For 8 crystals that contain phosphorus, the table gives the longitudinal speed of sound and effective hole mass as calculated in the unnamed code at the r2SCAN level.

| crystal | structure | longitudinal speed of sound (km/s) | hole mass (mₑ) |
|---|---|---|---|
| AlIn2AsP2 | Cm | 5.23 | 0.221 |
| In6SbAsP4 | C222 | 4.50 | 0.104 |
| GaIn6P7 | R3 | 5.08 | 0.177 |
| AlInAsP | P3m1 | 5.34 | 0.237 |
| Al6SbAsP4 | C222 | 6.88 | 0.319 |
| Ga6SbAsP4 | C222 | 5.58 | 0.181 |
| GaIn2AsP2 | Cm | 4.95 | 0.148 |
| Zn2GaPN4 | I-4 | 7.85 | 1.009 |

Of all entries, Zn2GaPN4 has the highest longitudinal speed of sound (7.85 km/s) and In6SbAsP4 the lowest longitudinal speed of sound (4.50 km/s). There is a tendency for the longitudinal speed of sound to be higher when the effective hole mass is larger. The tendency does not hold for AlIn2AsP2 and Ga6SbAsP4. Although AlIn2AsP2 has a larger effective hole mass (0.221 mₑ against 0.181 mₑ), its longitudinal speed of sound of 5.23 km/s is lower than the 5.58 km/s of Ga6SbAsP4. In the series Al6SbAsP4 6.88 km/s, Ga6SbAsP4 5.58 km/s, In6SbAsP4 4.50 km/s, one element moves down its group and the longitudinal speed of sound falls at each step.